## Overview of the calculated surface energy, density of states near the Fermi level and mean nearest-neighbour distance of films with (0001) faces

The table lists the calculated surface energy, density of states near the Fermi level and mean nearest-neighbour distance of 7 films with (0001) faces. All values were obtained with PBE in GPAW.

| crystal | crystal structure | film | surface energy (J/m²) | DOS within 0.2 eV of the Fermi level (states/eV per atom) | mean nearest-neighbour distance (Å) |
|---|---|---|---|---|---|
| Ta2NbCo9(0001) | P-3m1 | 12.6 Å | 2.7 | 1.38 | 2.5213 |
| FeCo2(0001) | P-3m1 | 18.5 Å | 2.3 | 1.19 | 2.4945 |
| Ti(0001) | hcp | 11.5 Å | 2.0 | 1.54 | 2.7926 |
| Li3Al2(0001) | R-3m | 14.1 Å | 1.9 | 0.47 | 2.7001 |
| ScHf3(0001) | P6_3/mmc | 10.1 Å | 1.6 | 1.33 | 2.9975 |
| Cu(0001) | P6_3/mmc | 4.2 Å | 1.3 | 0.35 | 2.5630 |
| Zn(0001) | hcp | 7.4 Å | 0.4 | 0.23 | 2.6563 |

The surface energy ranges from 0.4 J/m² for Zn(0001) to 2.7 J/m² for Ta2NbCo9(0001). Where the density of states near the Fermi level is higher, the surface energy is mostly higher too. This trend is not followed by Ti(0001) and Ta2NbCo9(0001). For Ti(0001), the density of states near the Fermi level is 1.54 states/eV per atom and the surface energy is 2.0 J/m², while for Ta2NbCo9(0001) they are 1.38 states/eV per atom and 2.7 J/m². Thus the density of states near the Fermi level of Ti(0001) is higher, but its surface energy is lower.